# Arsenic vacancies compared by outward shift of the neighbours, maximum shift of a host atom and defect formation energy

With PET-OMat-S in UPET, we calculate the outward shift of the neighbours, maximum shift of a host atom and defect formation energy of 9 arsenic vacancies and list them below.

| crystal | crystal structure | defect | mean outward shift of neighbours (Å) | max. shift of a host atom (Å) | defect formation energy (eV) |
|---|---|---|---|---|---|
| AlAs | zinc blende | As vacancy, cell of 53 atoms | −0.122 | 0.122 | 3.751 |
| Al5GaAs2P4 | Cm | As vacancy (next to 2 Al and 2 Ga), cell of 35 atoms | −0.176 | 0.290 | 3.253 |
| Al2GaAs2P | P3m1 | As vacancy (next to 1 Al and 3 Ga), cell of 23 atoms | −0.127 | 0.527 | 3.039 |
| AlBSbAs | R3m | As vacancy, cell of 27 atoms | 0.295 | 0.450 | 2.788 |
| Ga3AsP2 | P-4m2 | As vacancy, cell of 23 atoms | −0.176 | 0.621 | 2.730 |
| GaIn2SbAs2 | P3m1 | As vacancy (next to 1 Ga and 3 In), cell of 23 atoms | −0.183 | 0.294 | 2.174 |
| Al2In5As7 | R3m | As vacancy (site 1 of 7), cell of 41 atoms | −0.257 | 0.314 | 1.993 |
| In5As4N | R3m | As vacancy (site 3 of 4), cell of 29 atoms | −0.186 | 0.387 | 1.751 |
| Ge3As4 | P-43m | As vacancy, cell of 27 atoms | −0.333 | 0.346 | 1.374 |

The defect formation energy and the outward shift of the neighbours mostly go up together in this table. The tendency fails for the As vacancy in Al5GaAs2P4 against the As vacancy in AlBSbAs: the defect formation energy of the As vacancy in Al5GaAs2P4 is higher (3.253 eV versus 2.788 eV), and still its outward shift of the neighbours is smaller (−0.176 Å versus 0.295 Å). The As vacancy in AlAs has the highest defect formation energy in the table, 3.751 eV, and the As vacancy in Ge3As4 has the lowest defect formation energy, 1.374 eV. The 5 crystals that contain aluminium have a mean defect formation energy of 2.965 eV, while the others average 2.007 eV.

We treat the defects as neutral and take the pure elements as the source and sink of exchanged atoms.